For 8 crystals that contain zinc, the volumes per atom were calculated with PBEsol in SIESTA. The results are given below. Mean atomic masses are taken from the chemical formulas, not from the calculations.

| crystal | structure | mean atomic mass (u) | volume per atom (Å³) |
|---|---|---|---|
| LiZnN | half-Heusler | 28.78 | 9.6 |
| ZnGeN2 | R3m | 41.51 | 11.7 |
| Zn4P2S | P4/mmm | 50.79 | 17.2 |
| Zn3HgSe2S2 | Amm2 | 77.35 | 22.7 |
| ZnCd3TeSe2S | Pm | 90.03 | 27.7 |
| Zn3Cd6HgTe8Se2 | C2 | 112.50 | 30.7 |
| Zn3Pt3As2 | Pmm2 | 116.40 | 15.3 |
| ZnSiBi2 | P3m1 | 127.86 | 31.1 |

- There is a positive tendency: where the mean atomic mass is higher, the volume per atom is usually larger.
- One exception is Zn3Pt3As2 compared with Zn3HgSe2S2. Its mean atomic mass of 116.40 u exceeds the 77.35 u of Zn3HgSe2S2, while its volume per atom of 15.3 Å³ is smaller than the 22.7 Å³ of Zn3HgSe2S2.
- Of the crystals in the table, ZnSiBi2 has the largest volume per atom, at 31.1 Å³, and LiZnN has the smallest volume per atom, at 9.6 Å³.